Poisson's ratio, transverse speed of sound and electronic permittivity, calculated for crystals that contain lithium

Listed below are Poisson's ratio, transverse speed of sound and electronic permittivity of 15 crystals that contain lithium. All values were calculated with PBEsol using VASP.

```
crystal	Poisson's ratio	transverse speed of sound (km/s)	electronic relative permittivity
Li4HCl3 (Pm-3m)	0.21	3.7	3.2
Li3TaSe3S (R3m)	0.27	1.3	3.4
LiRhO2 (R-3m)	0.33	2.8	7.4
Li3HF2 (C2/c)	0.18	4.9	2.5
LiGaSe2 (I-42d)	0.31	2.0	6.0
Li8SO3 (Pm-3m)	0.22	4.9	3.4
LiCl (rock salt)	0.22	3.3	3.1
LiMgSb (P6_3mc)	0.29	2.2	10.9
LiTaO3 (R-3)	0.32	2.3	4.2
Na2LiF3 (Immm)	0.24	3.5	1.9
LiAlS2 (P3m1)	0.32	2.9	4.6
Li8SeO3 (Pm-3m)	0.26	3.8	3.5
Li2TaSbO6 (R3)	0.21	4.0	4.6
Li8S3O (Pm-3m)	0.24	4.1	3.9
Li2HF (C2/m)	0.16	5.2	2.8
```

- A higher transverse speed of sound tends to go with a lower Poisson's ratio, with some exceptions.
- An exception is LiRhO2. Its transverse speed of sound, 2.8 km/s, is higher than that of Li3TaSe3S, 1.3 km/s, but its Poisson's ratio, 0.33, is higher than the 0.27 of Li3TaSe3S.
- The tendency likewise fails for Li8SeO3 against LiCl: a higher transverse speed of sound (3.8 km/s against 3.3 km/s) goes with a higher Poisson's ratio (0.26 against 0.22).